For 9 crystals that contain sulfur, the density and formation energy are given in the following table. The values were obtained from calculations with PBEsol in VASP 6.6.1.

| crystal | structure | density (g/cm³) | formation energy (eV/atom) |
|---|---|---|---|
| Zr3HfSn4S16 | P2/m | 4.324 | -0.9368 |
| MgZnCdHgS4 | P3 | 4.803 | -0.7303 |
| Zn2Cd4SeS5 | P3m1 | 4.847 | -0.6359 |
| Zn6Cd6Te2SeS9 | P31m | 4.943 | -0.6121 |
| Cd7Se2S5 | I-4m2 | 5.091 | -0.5979 |
| GeSn4Te2S3 | Cm | 5.841 | -0.3312 |
| GeSnS4 | P222_1 | 3.479 | -0.3267 |
| AgAsSeS | R3m | 6.303 | -0.0900 |
| HgGeTeS | P4/mmm | 7.581 | -0.0251 |

When the crystals are compared in pairs, the one with the higher density usually also has the higher formation energy. An exception to this tendency is formed by Zn2Cd4SeS5 and GeSnS4. The density of Zn2Cd4SeS5 is higher (4.847 g/cm³ against 3.479 g/cm³), yet its formation energy (-0.6359 eV/atom) is lower than that of GeSnS4 (-0.3267 eV/atom).

Whether all of these crystals can be made is not shown by calculations of this kind, and some of them exist only on paper.